Crystals of the NiAs type, calculated density, phonon-limited resistivity at 300 K and lattice parameter c

Below are density, phonon-limited resistivity at 300 K and lattice parameter c of 13 crystals of the NiAs type, all computed with PBEsol in the unnamed plane-wave code.

| crystal | density (g/cm³) | resistivity from phonons at 300 K (μΩ cm) | c (Å) |
|---|---|---|---|
| ScTe | 5.8 | 48 | 6.9394 |
| VAs | 7.2 | 42 | 6.5295 |
| LaS | 5.7 | 41 | 7.3044 |
| TiAs | 6.0 | 39 | 6.0812 |
| PdSe | 8.6 | 37 | 5.6420 |
| ZrAs | 6.8 | 37 | 6.6277 |
| TiP | 4.3 | 29 | 5.9680 |
| LaI | 7.1 | 26 | 9.4448 |
| RhTe | 9.8 | 22 | 5.6037 |
| PdSn | 9.5 | 11 | 5.4925 |
| AlRh | 7.8 | 9 | 7.8565 |
| PtSn | 13.0 | 8 | 5.4345 |
| NiSn | 8.8 | 6 | 5.0146 |

Crystals with a higher phonon-limited resistivity at 300 K mostly have a lower density. Compare VAs with TiP. With 42 μΩ cm, VAs has the higher phonon-limited resistivity at 300 K (against 29 μΩ cm), yet its density of 7.2 g/cm³ is higher than the 4.3 g/cm³ of TiP.

In the series NiSn 8.8 g/cm³, PdSn 9.5 g/cm³, PtSn 13.0 g/cm³, one element moves down its group and the density rises at each step. Averaged over the 3 crystals that contain tin, the density is 10.4 g/cm³. Over the remaining crystals it is 6.9 g/cm³. Of all entries, PtSn has the highest density (13.0 g/cm³) and TiP the lowest (4.3 g/cm³).